**Crystals that contain iron: density, mean nearest-neighbour distance and density of states near the Fermi level**

Listed below are 9 crystals that contain iron with their density, mean nearest-neighbour distance and density of states near the Fermi level, as computed with RPBE in SIESTA. The column of mean atomic mass depends only on the formula of each crystal, not on the calculations.

| crystal | structure | mean atomic mass (u) | density (g/cm³) | mean nearest-neighbour distance (Å) | DOS within 0.2 eV of the Fermi level (states/eV per atom) |
|---|---|---|---|---|---|
| MnFePt6 | P4/mmm | 160.16 | 17.3 | 2.7774 | 0.797 |
| FeNiPt2 | P4/mmm | 126.17 | 14.9 | 2.6930 | 1.119 |
| FeNiIr2 | P4/mmm | 124.74 | 15.7 | 2.6316 | 1.358 |
| La2FeBiO6 | P-6m2 | 63.86 | 6.2 | 2.2212 | 0.259 |
| Fe2BSb | P2_1 | 61.06 | 6.9 | 2.2031 | 0.562 |
| YFeSi | P4/nmm | 57.61 | 5.3 | 2.5399 | 0.968 |
| FeCo | CsCl type | 57.39 | 8.0 | 2.4912 | 0.608 |
| FeNiRuSi6 | Imm2 | 42.68 | 5.1 | 2.3514 | 0.419 |
| FeSi2 | P4/mmm | 37.34 | 4.9 | 2.3598 | 0.384 |

Where the density is higher, the mean atomic mass is mostly higher too. FeCo and La2FeBiO6 are one exception. FeCo has the higher density of the two, 8.0 g/cm³ compared with 6.2 g/cm³, while its mean atomic mass, 57.39 u, is lower than that of La2FeBiO6, 63.86 u.

Although its atoms are heavier, La2FeBiO6 is the less dense of the two because they occupy more space, with a volume per atom of 17.046 Å³ against 11.902 Å³ for FeCo. The highest and lowest values of the density are those of MnFePt6 (17.3 g/cm³) and FeSi2 (4.9 g/cm³). For the 3 crystals that contain silicon, the density averages 5.1 g/cm³. The remaining crystals average 11.5 g/cm³.